We calculated the mean nearest-neighbour distance, minimum optical phonon frequency and maximum zone-centre phonon frequency without LO shift of 7 crystals of space group P-3m1 that contain tungsten with EAM, using LAMMPS 22 Jul 2025. The results are collected in the table.

| crystal | mean nearest-neighbour distance (Å) | min. optical phonon at Γ (cm⁻¹) | max. phonon at Γ, no LO shift (cm⁻¹) |
|---|---|---|---|
| Co2NiW3 | 2.5958 | 107 | 245.2 |
| WMo2 | 2.7309 | 159 | 254.2 |
| W2Mo | 2.7390 | 143 | 243.9 |
| Ti4W5 | 2.7539 | 102 | 297.7 |
| Ta4W5 | 2.7578 | 89 | 186.7 |
| TaW2 | 2.7607 | 112 | 186.3 |
| Ta2W | 2.7767 | 98 | 169.7 |

The mean nearest-neighbour distance and the maximum zone-centre phonon frequency without LO shift mostly moved in opposite directions: where the mean nearest-neighbour distance was larger, the maximum zone-centre phonon frequency without LO shift was usually lower. The trend did not hold for Ti4W5 and Co2NiW3: Ti4W5 had the larger mean nearest-neighbour distance (2.7539 Å, against 2.5958 Å for Co2NiW3), but its maximum zone-centre phonon frequency without LO shift, 297.7 cm⁻¹, was higher than that of Co2NiW3, 245.2 cm⁻¹.